**Data on maximum instantaneous d-shell moment and maximum lasting d-shell moment for crystals with the Heusler structure**

Calculations with PBEsol+DMFT in w2dynamics 1.1.5 on the bands of Quantum ESPRESSO 7.5 gave the maximum instantaneous d-shell moment and maximum lasting d-shell moment shown here for 8 crystals with the Heusler structure. All structures had been relaxed with PBEsol before these calculations. The calculations assume a paramagnet at 600 K. Mean atomic masses are taken from the formulas, not from the calculations.

<table>
<tr><th>crystal</th><th>max. instantaneous moment of a d shell (μB)</th><th>max. lasting moment of a d shell (μB)</th><th>mean atomic mass (u)</th></tr>
<tr><td>MnInPd2</td><td>4.054</td><td>4.0</td><td>95.65</td></tr>
<tr><td>Co2ReSi</td><td>1.431</td><td>0.4</td><td>83.04</td></tr>
<tr><td>MnAu2Sn</td><td>3.876</td><td>3.8</td><td>141.90</td></tr>
<tr><td>AlFe2Sn</td><td>1.685</td><td>0.4</td><td>64.35</td></tr>
<tr><td>MgCo2Si</td><td>1.307</td><td>0.2</td><td>42.56</td></tr>
<tr><td>FeCo2Si</td><td>2.694</td><td>2.5</td><td>50.45</td></tr>
<tr><td>MnAlCo2</td><td>3.422</td><td>3.2</td><td>49.95</td></tr>
<tr><td>ZnFeCo2</td><td>2.677</td><td>2.4</td><td>59.77</td></tr>
</table>

Where the maximum instantaneous d-shell moment is larger, the maximum lasting d-shell moment is mostly larger as well. Splitting the table into the 3 crystals that contain manganese and the rest gives a mean maximum instantaneous d-shell moment of 3.784 μB for the first group and 1.959 μB for the second.